# Computed transverse speed of sound, Poisson's ratio and mean nearest-neighbour distance of crystals that contain tantalum

We calculate the transverse speed of sound, Poisson's ratio and mean nearest-neighbour distance of 11 crystals that contain tantalum with EAM, using LAMMPS 22 Jul 2025, and collect the results in the table below.

```
crystal           transverse speed of sound (km/s)  Poisson's ratio  mean nearest-neighbour distance (Å)
TaAl6Cu (P4/mmm)                              2.18           0.3686                               2.8005
Ta4NiPt (I422)                                1.79           0.3616                               2.6437
Ta8CoNi3 (P422)                               1.83           0.3612                               2.5669
Ta8Ni3Pt (I4/m)                               1.81           0.3599                               2.5603
Ta2PtW (Ama2)                                 2.09           0.3417                               2.6595
Ta5Mo3 (P4/mmm)                               2.36           0.3288                               2.7910
Ta3Mo5 (Pmmm)                                 2.77           0.3168                               2.7585
TiTaW2 (Cmm2)                                 2.43           0.3133                               2.7484
TaW (Imma)                                    2.42           0.3093                               2.7647
TiTaMo2 (Imm2)                                2.83           0.3076                               2.7658
TiTaW2 (P4/mmm)                               2.61           0.3001                               2.7882
```

Among the crystals, TiTaMo2 reaches the highest transverse speed of sound with 2.83 km/s, while Ta4NiPt shows the lowest transverse speed of sound with 1.79 km/s. Crystals with a higher transverse speed of sound mostly have a lower Poisson's ratio. A comparison of TaAl6Cu and Ta8Ni3Pt runs against this tendency. TaAl6Cu has the higher transverse speed of sound of the two (2.18 km/s against 1.81 km/s), while its Poisson's ratio (0.3686) is higher than that of Ta8Ni3Pt (0.3599). Ta3Mo5 and TaW also depart from the tendency. Ta3Mo5 has the higher transverse speed of sound of the two, at 2.77 km/s against 2.42 km/s, yet its Poisson's ratio of 0.3168 is higher than the 0.3093 of TaW. Averaging over the 3 crystals that contain nickel, we obtain a transverse speed of sound of 1.81 km/s. The remaining crystals average 2.46 km/s.